# Crystals of space group P4/mmm that contain rhodium and their elastic constant C44, lattice parameter a, transverse speed of sound and longitudinal speed of sound

Using SevenNet at the SevenNet-0 level, we obtain the elastic constant C44, lattice parameter a, transverse speed of sound and longitudinal speed of sound for 8 crystals of space group P4/mmm that contain rhodium. The table below summarizes them.

```
crystal   C44 (GPa)   a (Å)  transverse speed of sound (km/s)  longitudinal speed of sound (km/s)
TaRhRu2          34  3.8942                             1.721                                 4.9
TaRhIr2          52  3.8813                             1.838                                 4.6
Fe2Rh2N          25  3.8251                             2.456                                 6.0
Fe2CoRhN         23  3.8241                             2.285                                 5.2
TaCo2Rh          60  3.7831                             2.060                                 4.8
Al2NiRh          54  3.0322                             2.233                                 5.7
Al2RhIr          54  3.0180                             1.959                                 5.1
Al2CoRh          75  2.9100                             2.724                                 6.0
```

For the transverse speed of sound, Al2CoRh marks the upper end of the table at 2.724 km/s, and TaRhRu2 marks the lower end at 1.721 km/s. On the whole, the longitudinal speed of sound grows with the transverse speed of sound, although the trend admits exceptions. One exception concerns TaRhIr2 and TaRhRu2: TaRhIr2 has the higher transverse speed of sound, 1.838 km/s compared with 1.721 km/s, but its longitudinal speed of sound, 4.6 km/s, is lower than the 4.9 km/s of TaRhRu2. For the 3 crystals that contain tantalum, the transverse speed of sound averages 1.873 km/s. The remaining crystals average 2.331 km/s.